Collected here are the transverse speed of sound, Young's modulus, Poisson's ratio and longitudinal speed of sound of 11 crystals that contain molybdenum, as obtained from HSE06 calculations in the unnamed code.

```
crystal	structure	transverse speed of sound (km/s)	Young's modulus (GPa)	Poisson's ratio	longitudinal speed of sound (km/s)
VMoSi2Ge2	Aem2	4.56	350.06	0.19	7.407
Mo3As2P	P-62c	3.99	339.57	0.25	6.895
VMo7	P4/mmm	3.64	341.52	0.30	6.781
VMo3	Immm	3.52	309.15	0.31	6.713
AlRu3Mo2	P4/mmm	3.54	338.23	0.30	6.635
VMoGe4	Cmme	4.01	317.97	0.19	6.486
VNi4Mo	Pmmm	3.23	255.61	0.33	6.384
AlCu2Mo	P4/mmm	3.31	221.49	0.29	6.035
Cu2Mo	P6/mmm	2.97	220.85	0.31	5.646
NbW4Mo	C2/m	2.95	361.22	0.30	5.500
InMo3	P4/mmm	3.00	228.67	0.28	5.458
```

VMoSi2Ge2 has the highest transverse speed of sound in the table, 4.56 km/s, and NbW4Mo the lowest transverse speed of sound, 2.95 km/s. A tendency can be seen for the longitudinal speed of sound to be higher in crystals whose transverse speed of sound is higher. Against this trend, VMoGe4 has a higher transverse speed of sound than VMo7 (4.01 km/s and 3.64 km/s), but a longitudinal speed of sound that is lower, 6.486 km/s as opposed to 6.781 km/s. Taken on their own, the 5 crystals that contain vanadium give a mean transverse speed of sound of 3.79 km/s, against 3.29 km/s for the rest.